Formation energy and band gap in a set of crystals that contain cadmium

The table lists the formation energy and band gap of 10 crystals that contain cadmium, calculated with LDA in Quantum ESPRESSO. The mean atomic mass was not calculated with the method above. It follows from the chemical formula.

| crystal | structure | formation energy (eV/atom) | band gap (eV) | mean atomic mass (u) |
|---|---|---|---|---|
| MgCdSe2 | P3m1 | -0.88 | 1.25 | 73.7 |
| CdS | WC type | -0.39 | 0.00 | 72.2 |
| CdHg2S3 | C222 | -0.38 | 0.00 | 101.6 |
| ZrCdO3 | R-3 | -2.76 | 3.25 | 50.3 |
| CdNi4HgO8 | F-43m | -0.99 | 0.00 | 48.3 |
| CdHg2Te3 | C222 | -0.19 | 0.00 | 149.4 |
| Cd4SeS3 | P3m1 | -0.63 | 0.63 | 78.1 |
| GaInCdTe4 | I-4 | -0.31 | 0.85 | 115.3 |
| CdAg2Pb | Heusler | 0.11 | 0.00 | 133.8 |
| Ga2Cd3GeO8 | Cm | -1.65 | 0.53 | 48.4 |

The formation energy ranges from -2.76 eV/atom for ZrCdO3 to 0.11 eV/atom for CdAg2Pb. The mean atomic mass and the formation energy tend to rise together: a higher mean atomic mass usually goes with a higher formation energy. ZrCdO3 and CdNi4HgO8 break the pattern. The mean atomic mass is 50.3 u for ZrCdO3 and 48.3 u for CdNi4HgO8, yet the formation energy of ZrCdO3, -2.76 eV/atom, is lower than the -0.99 eV/atom of CdNi4HgO8.